Computed volume per atom, elastic constant C44 and elastic constant C33 for a set of crystals of space group P-3m1

For 15 crystals of space group P-3m1, the table reports volume per atom, elastic constant C44 and elastic constant C33 as obtained from calculations with MACE-MPA-0. These calculations were carried out in MACE.

```
crystal     volume per atom (Å³)  C44 (GPa)  C33 (GPa)
TiVN2                      9.293      134.6      487.8
Ti2NbO6                    9.989      129.7      249.6
ScAl2GaO6                 10.258      127.9      300.4
Zr2TiN3                   11.363      144.0      413.3
Mg2GeO4                   11.388       57.3      308.1
Sc3GaCu4O8                12.757       22.3      336.4
LaAl2BiO6                 13.391      106.1      279.6
Zr8Al2C3N3                14.774      110.0      282.9
CoPt2Si6                  15.238        2.7      229.5
Ca2Zn5Ni5                 15.432       44.4      161.6
Ti2NbAl3                  16.464       27.4      292.0
MnPtTe2                   22.880        6.1      114.6
SnPb2S3                   26.486       36.2       67.8
CaGe2Sn2                  26.878       19.5       51.0
K2BaS2                    33.295       14.0       35.2
```

Where the elastic constant C33 is higher, the volume per atom is usually smaller. The trend does not hold for Sc3GaCu4O8 relative to Ti2NbO6. The elastic constant C33 is higher for Sc3GaCu4O8 (336.4 GPa) than for Ti2NbO6 (249.6 GPa). The volume per atom of Sc3GaCu4O8 (12.757 Å³) is nonetheless larger than that of Ti2NbO6 (9.989 Å³). Of the crystals listed, K2BaS2 has the largest volume per atom, at 33.295 Å³. The smallest volume per atom belongs to TiVN2, at 9.293 Å³.